### Maximum atomic spin moment and gap between filled and empty levels for a set of point defects in crystals that contain gallium

The entries in the table are the maximum atomic spin moment and gap between filled and empty levels of 8 point defects in crystals that contain gallium, computed with HSE06@PBE in GPAW. The crystal structures used here had been relaxed beforehand with PBEsol.

```
crystal   crystal structure                                     defect  max. spin moment of an atom (μB)  gap between filled and empty levels (eV)
GaF3                   R-3c                                    4.17% S                             0.482                                      2.93
Al3GaO6                  R3                  N-doped, cell of 40 atoms                             0.265                                      2.72
Ga2O3                  C2/m                                    16.7% N                             0.296                                      1.84
GaAgO2                 R-3m           O interstitial, cell of 29 atoms                             0.418                                      1.33
GaInB2N4                I-4  B vacancy (site 2 of 2), cell of 31 atoms                             0.226                                      1.25
GaAlN2                P-4m2               Al vacancy, cell of 31 atoms                             0.165                                      1.24
AlGa2N3                Imm2               Ga vacancy, cell of 29 atoms                             0.228                                      0.89
GaS                       –          As-doped, sheet, cell of 36 atoms                             0.187                                      0.78
```

The largest gap between filled and empty levels in the table belongs to GaF3 with 4.17% S (2.93 eV), the smallest to As-doped GaS (0.78 eV). The gap between filled and empty levels and the maximum atomic spin moment go roughly hand in hand: a larger gap between filled and empty levels usually comes with a larger maximum atomic spin moment. N-doped Al3GaO6 and the O interstitial in GaAgO2 show that the rule can fail. The gap between filled and empty levels is larger for N-doped Al3GaO6 (2.72 eV) than for the O interstitial in GaAgO2 (1.33 eV), whereas the maximum atomic spin moment is smaller for N-doped Al3GaO6 (0.265 μB) than for the O interstitial in GaAgO2 (0.418 μB). Among the entries, 3 crystals contain nitrogen. Their gap between filled and empty levels averages 1.13 eV, while the others average 1.92 eV.